This table contains 16 films that contain tantalum together with their density of states near the Fermi level, mean nearest-neighbour distance and work function. None of the values were taken from elsewhere, since I calculated all of them with PBEsol in GPAW.

```
crystal           crystal structure                     film  DOS within 0.2 eV of the Fermi level (states/eV per atom)  mean nearest-neighbour distance (Å)  work function (eV)
Ta2NbC3(10-11)                P-62m                   10.0 Å                                                       0.39                                 2.08                 4.8
TaNbP2(010)                    Pmm2                   14.9 Å                                                       0.39                                 2.48                 4.8
TaNb(010)                      Cmmm                   18.6 Å                                                       1.28                                 2.79                 4.7
TaVP2(100)                     Imm2                    4.8 Å                                                       1.10                                 2.36                 4.7
TaNbAsP(010)                   Imm2                   10.2 Å                                                       0.56                                 2.51                 4.7
TaW3Si8(010)                   Cmmm                    3.9 Å                                                       1.00                                 2.50                 4.5
Ta9Ga4Cd2(100)                    –  10 Å, Cd at the surface                                                       0.80                                 2.63                 4.5
Ta2NbP3(10-10)                P-62m                    9.9 Å                                                       0.50                                 2.48                 4.2
Ti2TaSi6(100)                     –   7 Å, Ta at the surface                                                       0.63                                 2.46                 4.2
Ta3Nb2C5(110)                     –   8 Å, Nb at the surface                                                       0.38                                 2.03                 4.0
Ta2NbW3(100)                      –  10 Å, Nb at the surface                                                       1.30                                 2.69                 4.0
Ta2NbW3Si3(010)                   –   9 Å, Nb at the surface                                                       0.90                                 2.53                 4.0
Ti3Ta2(11-20)                     –   7 Å, Ta at the surface                                                       1.44                                 2.75                 3.9
Ta2VC3(010)                    Immm                    8.7 Å                                                       0.38                                 2.08                 3.8
Ta2C(10-10)               CdI2 type                   10.7 Å                                                       0.71                                 2.15                 3.7
Ta3Nb2Mo10(0001)                  –  14 Å, Nb at the surface                                                       0.65                                 2.65                 3.6
```

Of all the crystals in the table, TaNb(010) has the largest mean nearest-neighbour distance (2.79 Å) and Ta3Nb2C5(110) the smallest (2.03 Å). As far as I can see, the mean nearest-neighbour distance tends to be larger where the density of states near the Fermi level is higher, with some exceptions.

I noticed at least one case that does not fit. With 1.10 states/eV per atom, the density of states near the Fermi level of TaVP2(100) is higher than the 0.56 states/eV per atom of TaNbAsP(010), but the mean nearest-neighbour distance of TaVP2(100) is smaller, at 2.36 Å against 2.51 Å. TaW3Si8(010) and Ta3Nb2Mo10(0001) also do not follow the pattern. With 1.00 states/eV per atom, TaW3Si8(010) has the higher density of states near the Fermi level of the two (Ta3Nb2Mo10(0001) has 0.65 states/eV per atom), but its mean nearest-neighbour distance is smaller: 2.50 Å for TaW3Si8(010) and 2.65 Å for Ta3Nb2Mo10(0001).